Calculated values of maximum atomic spin moment and maximum gap near the Fermi level across point defects in crystals that contain nitrogen

This data set lists the maximum atomic spin moment and maximum gap near the Fermi level of 14 point defects in crystals that contain nitrogen, all calculated with r2SCAN+rVV10 in VASP. The calculations start from crystal structures that had previously been relaxed with PBEsol.

```
crystal      crystal structure                                                                 defect  max. spin moment of an atom (μB)  max. gap near the Fermi level (eV)
Ge2SiN4                 P2_1/m                             Ge vacancy (site 2 of 2), cell of 27 atoms                              0.68                                 1.8
MgGeN2                  Pna2_1                                              C-doped, cell of 32 atoms                              0.37                                 1.8
Si3Ge3N8                   P-6                                             Sb-doped, cell of 28 atoms                              0.20                                 1.9
Al2B3N5                     Cm                              N vacancy (site 1 of 5), cell of 29 atoms                              0.17                                 1.4
Si3N4                    I-43d                                              C-doped, cell of 28 atoms                              0.38                                 2.4
ScGaIn2N4                 P3m1                                             Cd-doped, cell of 32 atoms                              0.19                                 1.0
ScInN2                    R-3m     Pb-doped, −2% biaxial strain in the (0001) plane, cell of 28 atoms                              0.20                                 0.9
ScAlN2                    Cmmm  Al vacancy, +1.6% biaxial strain in the (110) plane, cell of 31 atoms                              0.07                                 1.1
Si5GeN8                    I-4                             Si vacancy (site 2 of 2), cell of 27 atoms                              0.49                                 2.6
AlN                   wurtzite   Ge-doped, −0.5% biaxial strain in the (0001) plane, cell of 36 atoms                              0.19                                 3.8
ScAl7N8                     Cm                                                               14.3% Hg                              0.21                                 2.2
Mg2SiGeN4                 P2_1                                             Ga-doped, cell of 32 atoms                              0.17                                 3.6
Al5GaN6                   P31m                                                                 20% Cd                              0.18                                 2.6
CrH12IN4Cl2               C2/m                                             Br-doped, cell of 40 atoms                              2.94                                 2.8
```

In this table, the maximum gap near the Fermi level and the maximum atomic spin moment show no clear relation to each other.